## Computed formation energy and volume per atom of crystals of space group P-3m1 that contain selenium

The values of formation energy and volume per atom in the table come from r2SCAN+D3(BJ) calculations in GPAW on 18 crystals of space group P-3m1 that contain selenium.

<table>
<tr><th>crystal</th><th>formation energy (eV/atom)</th><th>volume per atom (Å³)</th></tr>
<tr><td>Sb4SeS</td><td>−0.105</td><td>27.1</td></tr>
<tr><td>SnTeSe</td><td>−0.124</td><td>28.7</td></tr>
<tr><td>WTeSe</td><td>−0.339</td><td>22.8</td></tr>
<tr><td>MoTeSe</td><td>−0.515</td><td>22.8</td></tr>
<tr><td>Ga2TeSe</td><td>−0.528</td><td>27.4</td></tr>
<tr><td>In2TeSe</td><td>−0.542</td><td>32.4</td></tr>
<tr><td>TaSnSe4</td><td>−0.636</td><td>24.1</td></tr>
<tr><td>ZrSn3Se8</td><td>−0.680</td><td>26.1</td></tr>
<tr><td>In4Se3S</td><td>−0.689</td><td>28.6</td></tr>
<tr><td>In2SeS</td><td>−0.713</td><td>27.9</td></tr>
<tr><td>Ga2SeS</td><td>−0.751</td><td>23.1</td></tr>
<tr><td>MoSeS</td><td>−0.907</td><td>19.1</td></tr>
<tr><td>Al2SeS</td><td>−0.929</td><td>23.3</td></tr>
<tr><td>HfTaSe4</td><td>−1.210</td><td>23.6</td></tr>
<tr><td>ZrTaSe4</td><td>−1.217</td><td>23.6</td></tr>
<tr><td>HfTeSe</td><td>−1.270</td><td>27.9</td></tr>
<tr><td>Hf2TeSe3</td><td>−1.409</td><td>26.3</td></tr>
<tr><td>HfSeS</td><td>−1.728</td><td>23.6</td></tr>
</table>

In2TeSe shows the largest volume per atom in the table (32.4 Å³), while MoSeS shows the smallest (19.1 Å³). In this table, the volume per atom and the formation energy show no clear relation. The volume per atom in the series Al2SeS 23.3 Å³, Ga2SeS 23.1 Å³, In2SeS 27.9 Å³ rises at some steps and falls at others. The volume per atom barely separates ZrSn3Se8 (26.1 Å³) from Hf2TeSe3 (26.3 Å³), yet their formation energy differs clearly, at −0.680 eV/atom and −1.409 eV/atom. Averaged over the 3 crystals that contain indium, the volume per atom comes to 29.6 Å³, against 24.6 Å³ for the rest.